**Table of Young's modulus and elastic constant C33 for crystals that contain tin**

The Young's modulus and elastic constant C33 given here for 11 crystals that contain tin come from SevenNet-l3i5 calculations in SevenNet 0.13.0.

```
crystal     structure  Young's modulus (GPa)  C33 (GPa)
Cu5AuSn6        P-3m1                  51.08      111.2
ZrSnSe3           R3m                  28.59       62.4
ZnSnO3            R32                 131.60      227.7
Sn3N4          P6_3/m                  96.88      224.8
TiGe2SnO6      P4/mmm                 186.28      298.9
Si8Ge3Sn         P3m1                  98.73      135.3
PtSi5SnC5        P3m1                 195.26      400.3
Sn5Te2S3         R-3m                  46.60       63.9
Fe3SnPb          R-3m                  85.83      138.3
Ba3TiSn2O9      P-3m1                 229.32      278.4
InCuSn           P3m1                  15.13       84.4
```

Of these crystals, PtSi5SnC5 has the highest elastic constant C33, at 400.3 GPa, and ZrSnSe3 the lowest elastic constant C33, at 62.4 GPa. Young's modulus and elastic constant C33 tend to rise together: a higher Young's modulus mostly means a higher elastic constant C33.

Against this, ZrSnSe3 has a higher Young's modulus than InCuSn (28.59 GPa against 15.13 GPa) but a lower elastic constant C33 (62.4 GPa against 84.4 GPa). Averaged over the 3 crystals that contain oxygen, the elastic constant C33 is 268.3 GPa. Over the others it is 152.6 GPa.